## Table of maximum zone-centre phonon frequency without LO shift, Debye temperature, elastic constant C44 and elastic constant C11 for crystals that contain ruthenium

The table lists the maximum zone-centre phonon frequency without LO shift, Debye temperature, elastic constant C44 and elastic constant C11 of 16 crystals that contain ruthenium, calculated with PBEsol in VASP.

| crystal | structure | max. phonon at Γ, no LO shift (cm⁻¹) | elastic Debye temperature (K) | C44 (GPa) | C11 (GPa) |
|---|---|---|---|---|---|
| NiRu | R-3m | 249 | 522 | 139 | 506.41 |
| CoNiRu | P3m1 | 275 | 507 | 112 | 469.26 |
| Al3NiIrRu | P4mm | 409 | 507 | 126 | 346.77 |
| NiRu | P4/mmm | 242 | 502 | 196 | 438.17 |
| PtRhRu2 | I4/mmm | 224 | 493 | 237 | 524.91 |
| AlGaRu2 | P4/mmm | 327 | 485 | 135 | 337.91 |
| RuMo | WC type | 162 | 463 | 124 | 473.67 |
| NiRu2Si2Ge | P4/mmm | 414 | 448 | 75 | 370.44 |
| RuMoSi | half-Heusler | 315 | 426 | 100 | 307.38 |
| Al3NiCuRu | P3m1 | 349 | 406 | 40 | 301.95 |
| RuBiO3 | R3c | 565 | 366 | 88 | 304.74 |
| NbRuSb | half-Heusler | 233 | 348 | 70 | 282.35 |
| NiRuGe2 | P4/mmm | 258 | 313 | 39 | 282.58 |
| LiIn2Ru | Heusler | 347 | 305 | 77 | 137.57 |
| HfRuTe | half-Heusler | 210 | 297 | 64 | 253.11 |
| LiRuPb2 | Heusler | 266 | 156 | 20 | 109.29 |

The maximum zone-centre phonon frequency without LO shift was highest for RuBiO3 (565 cm⁻¹) and lowest for RuMo (162 cm⁻¹). Within this table, the maximum zone-centre phonon frequency without LO shift could not be predicted from the elastic constant C11. For RuMoSi and RuBiO3, the elastic constant C11 was almost equal, 307.38 GPa versus 304.74 GPa, while the maximum zone-centre phonon frequency without LO shift was 315 cm⁻¹ for RuMoSi and 565 cm⁻¹ for RuBiO3.